Density of states near the Fermi level, formation energy, density and mean nearest-neighbour distance for crystals of space group R-3m

For 8 crystals of space group R-3m I ran PBE calculations in VASP. The table gives the resulting density of states near the Fermi level, formation energy, density and mean nearest-neighbour distance. With PBE, calculated volumes usually exceed measured ones slightly, which makes densities slightly too low.

```
crystal     DOS within 0.2 eV of the Fermi level (states/eV per atom)  formation energy (eV/atom)  density (g/cm³)  mean nearest-neighbour distance (Å)
ScAlP2                                                            0.1                      -0.849            3.165                                2.568
Zr5CN4                                                            0.3                      -1.610            7.055                                2.300
Ti4WC5                                                            0.2                      -0.733            7.068                                2.163
GaTlTe2                                                           0.3                      -0.216            7.245                                3.022
Li2Cd4NiPt                                                        0.4                      -0.287            8.790                                2.751
Zr3Hf2C5                                                          0.1                      -0.959            8.921                                2.339
Ag3Pd3Sn2                                                         0.4                      -0.242           10.140                                2.769
TaCu                                                              0.8                       0.268           12.915                                2.801
```

The mean nearest-neighbour distance ranges from 2.163 Å for Ti4WC5 to 3.022 Å for GaTlTe2. Crystals with a larger mean nearest-neighbour distance mostly have a higher formation energy too. Zr3Hf2C5 and Ti4WC5 go against this. Zr3Hf2C5 has the larger mean nearest-neighbour distance (2.339 Å against 2.163 Å), yet its formation energy is lower: -0.959 eV/atom against -0.733 eV/atom.